## Lattice parameter b, density and lattice parameter a in a set of crystals of space group C222 that contain ruthenium

The following table covers 6 crystals of space group C222 that contain ruthenium. Their lattice parameter b, density and lattice parameter a are not measured values but results of MACE-MPA-0 calculations that I carried out with MACE.

```
crystal	b (Å)	density (g/cm³)	a (Å)
Hf2CoRu3Si4	9.4144	9.1	5.6785
Zr2Ni2PtRuSi4	10.1079	8.0	5.4031
Ta4Al11Ru	8.5094	7.6	5.3765
Hf2TiRuO8	10.0516	6.6	5.6093
Al8Cu2PtRu	8.5153	5.7	5.1163
Al8Cu3Ru	8.4809	4.6	5.0672
```

Hf2CoRu3Si4 has the largest lattice parameter a in the table, at 5.6785 Å, while Al8Cu3Ru has the smallest, at 5.0672 Å. Where one crystal has a higher density than another, its lattice parameter a is in most cases larger too. Zr2Ni2PtRuSi4 does not fit this tendency: its density is higher than that of Hf2TiRuO8 (8.0 g/cm³ against 6.6 g/cm³), yet its lattice parameter a is smaller (5.4031 Å against 5.6093 Å).